Below are gap between filled and empty levels, outward shift of the neighbours and maximum shift of a host atom of 7 nitrogen vacancies in crystals that contain oxygen. We calculated them with VASP 6.6.1 at the r2SCAN level.

```
crystal     crystal structure                                               defect  gap between filled and empty levels (eV)  mean outward shift of neighbours (Å)  max. shift of a host atom (Å)
Hf2N2O                 I4/mmm                          N vacancy, cell of 24 atoms                                       0.0                                   0.1                           0.07
ZrHfN2O                    Cm            N vacancy (site 4 of 6), cell of 29 atoms                                       0.0                                   0.1                           0.09
Li14P2N6O3                P-3                          N vacancy, cell of 24 atoms                                       0.6                                   0.0                           0.18
Si2N2O                 Cmc2_1                          N vacancy, cell of 29 atoms                                       1.4                                  -0.1                           0.29
SiGeN2O                    Cc  N vacancy (next to 2 Ge and 1 Si), cell of 29 atoms                                       1.0                                  -0.1                           0.32
NaNO2                    Imm2                          N vacancy, cell of 31 atoms                                       1.1                                  -0.6                           0.92
AgCNO                     R3m                          N vacancy, cell of 31 atoms                                       0.0                                  -0.8                           0.78
```

In this table, the maximum shift of a host atom tends to drop as the outward shift of the neighbours rises. An example against the trend: the N vacancy in NaNO2 has an outward shift of the neighbours of -0.6 Å, the N vacancy in AgCNO one of -0.8 Å. The maximum shift of a host atom of the N vacancy in NaNO2 is 0.92 Å, which is larger than 0.78 Å for the N vacancy in AgCNO. The largest maximum shift of a host atom in the table belongs to the N vacancy in NaNO2, at 0.92 Å. The smallest belongs to the N vacancy in Hf2N2O, at 0.07 Å.